For 8 point defects in crystals that contain tantalum, the table reports the maximum shift of a host atom, density of states near the Fermi level and defect formation energy. All entries come from optB88-vdW calculations that we run in CP2K.

```
crystal	crystal structure	defect	max. shift of a host atom (Å)	DOS within 0.4 eV of the Fermi level (states/eV per atom)	defect formation energy (eV)
TaMoSe2S2	P-6m2	Se vacancy, cell of 23 atoms	0.060	0.48	2.9
TaWSe3S	P3m1	Se-on-S antisite, cell of 24 atoms	0.036	0.36	0.6
TaSn4S10	P-3m1	Sn vacancy (site 2 of 2), cell of 44 atoms	0.253	0.42	5.5
HfTaSe4	P-3m1	Ta vacancy, cell of 23 atoms	0.102	0.34	2.9
TaWTeS3	P3m1	W interstitial, cell of 25 atoms	3.063	0.38	1.1
Ta2WMoS8	Pmm2	S vacancy (next to 1 Mo and 2 Ta), cell of 23 atoms	0.075	0.41	3.4
Zr2HfTaSe8	P2/m	Zr vacancy (site 1 of 2), cell of 23 atoms	0.167	0.58	6.7
TaWMoS6	–	S vacancy (next to 1 Mo and 2 Ta), sheet, cell of 26 atoms	0.081	0.40	3.4
```

The table spans density of states near the Fermi level values between 0.34 states/eV per atom, for the Ta vacancy in HfTaSe4, and 0.58 states/eV per atom, for the Zr vacancy in Zr2HfTaSe8. The defect formation energy and the density of states near the Fermi level follow a common trend: where the defect formation energy is higher, the density of states near the Fermi level is usually higher too. Compared with the Se vacancy in TaMoSe2S2, the S vacancy in Ta2WMoS8 has a higher defect formation energy (3.4 eV against 2.9 eV), yet a lower density of states near the Fermi level (0.41 states/eV per atom against 0.48 states/eV per atom), contrary to the trend. For the 4 entries that contain tungsten, the average density of states near the Fermi level comes to 0.39 states/eV per atom, while the remaining entries average 0.45 states/eV per atom. Defect energies refer to neutral defects, with atoms exchanged with the pure elements.